This table holds 9 crystals that contain sulfur. Each row gives the Poisson's ratio, effective electron mass and shear modulus, calculated with PBEsol in the unnamed plane-wave code.

| crystal | Poisson's ratio | electron mass (mₑ) | shear modulus (GPa) |
|---|---|---|---|
| ZrS2 (Pca2_1) | 0.304 | 0.81 | 42 |
| MgZn4S4O (Imm2) | 0.325 | 0.19 | 33 |
| GaCuTeS (Cc) | 0.303 | 0.08 | 32 |
| Ca2Mg4Te3S3 (C2/m) | 0.242 | 0.42 | 27 |
| ZnCd3HgS5 (Cm) | 0.360 | 0.09 | 20 |
| Bi4SeS5 (P2_1/m) | 0.291 | 0.42 | 18 |
| Mg6TeSeS4 (P3m1) | 0.358 | 0.23 | 16 |
| In4Te5S (Cm) | 0.263 | 0.09 | 12 |
| NaGaS2 (I-42d) | 0.357 | 0.27 | 11 |

In this table the shear modulus and the effective electron mass show no clear relation.